## A survey of crystals that contain cadmium by calculated elastic constant C12, formation energy and band gap

Calculations with PBEsol in the unnamed code supply the elastic constant C12, formation energy and band gap of the 7 crystals that contain cadmium gathered in the following table.

| crystal | C12 (GPa) | formation energy (eV/atom) | band gap (eV) |
|---|---|---|---|
| MgCdGe (half-Heusler) | 39.2 | -0.11 | 0.00 |
| MgCdO2 (P4/nmm) | 94.8 | -1.84 | 0.71 |
| Mg2ZnCdO4 (P3m1) | 93.8 | -1.92 | 0.78 |
| CdBiO3 (R3) | 121.5 | -1.06 | 0.84 |
| Cd2SiSnP4 (I-4) | 55.9 | -0.15 | 1.15 |
| CdSbO3 (R3) | 139.2 | -1.24 | 1.26 |
| Cd2BiSbO6 (R3) | 129.5 | -1.27 | 1.66 |

The elastic constant C12 ranges from 39.2 GPa for MgCdGe to 139.2 GPa for CdSbO3. Broadly, the band gap and the elastic constant C12 move in the same direction: the larger the one, the higher the other, with some exceptions. For Cd2SiSnP4, the band gap of 1.15 eV exceeds the 0.71 eV of MgCdO2, yet its elastic constant C12 is lower, 55.9 GPa against 94.8 GPa, contrary to the trend. Averaged over the 3 crystals that contain magnesium, the elastic constant C12 comes to 75.9 GPa, while the others average 111.5 GPa.